Minimum direct gaps of crystals that contain hafnium

For 13 crystals that contain hafnium, the minimum direct gaps were calculated at the WC level in SIESTA. The results are tabulated below. All calculations used structures previously relaxed at the PBE level. The mean atomic mass was not a result of the calculations. It followed from the chemical formula.

| crystal | structure | minimum direct gap (eV) | mean atomic mass (u) |
|---|---|---|---|
| Mg2HfTiO6 | Fm-3m | 1.2 | 37 |
| ZrHfSi2O8 | I-4m2 | 4.8 | 38 |
| HfSi2N4 | Pm | 2.4 | 42 |
| Zr2HfSiO8 | I-4 | 4.0 | 43 |
| SrCaHfTiO6 | F-43m | 2.4 | 45 |
| ZrHfGe2O8 | C2/m | 1.1 | 45 |
| Zr3HfO8 | Amm2 | 4.1 | 48 |
| Hf2SiGeO8 | I-4 | 4.4 | 49 |
| ZrHfO4 | P-4m2 | 4.2 | 56 |
| ZrHf2O6 | Immm | 3.4 | 60 |
| BaCaHf2O6 | P4/mmm | 3.5 | 63 |
| Ba2SrHf3O9 | P-3m1 | 3.7 | 69 |
| HfTiPb2O6 | Fm-3m | 2.5 | 74 |

The minimum direct gap ranged from 1.1 eV for ZrHfGe2O8 to 4.8 eV for ZrHfSi2O8. The mean atomic mass did not follow the minimum direct gap in any evident way.